Computed mean nearest-neighbour distance, density, band gap and effective electron mass for a set of crystals of space group Cmc2_1

This memo collects calculated mean nearest-neighbour distance, density, band gap and effective electron mass for 7 crystals of space group Cmc2_1. The calculations were run with PBE in VASP.

| crystal | mean nearest-neighbour distance (Å) | density (g/cm³) | band gap (eV) | electron mass (mₑ) |
|---|---|---|---|---|
| Li4TiS3O | 2.10 | 2.06 | 1.8 | 3.02 |
| Ti3N2O3 | 1.93 | 3.88 | 1.8 | 1.39 |
| Cs2Se3 | 2.89 | 4.09 | 0.8 | 0.55 |
| Zn2CdS3 | 2.39 | 4.27 | 1.7 | 0.16 |
| Zn2CdSe3 | 2.52 | 5.21 | 0.9 | 0.08 |
| Zn2CdTe3 | 2.71 | 5.48 | 0.9 | 0.07 |
| GePbO2 | 1.99 | 7.41 | 1.6 | 0.40 |

Of the crystals in the table, Li4TiS3O has the largest effective electron mass, at 3.02 mₑ, and Zn2CdTe3 has the smallest, at 0.07 mₑ. The density and the effective electron mass mostly move in opposite directions. A crystal with a higher density usually has a smaller effective electron mass.

Compare GePbO2 and Zn2CdSe3: the density is higher for GePbO2 (7.41 g/cm³ as opposed to 5.21 g/cm³), yet the effective electron mass of GePbO2 is larger, at 0.40 mₑ against 0.08 mₑ. The series Zn2CdS3 0.16 mₑ, Zn2CdSe3 0.08 mₑ, Zn2CdTe3 0.07 mₑ replaces one element by the next one down its group. The effective electron mass decreases at every step.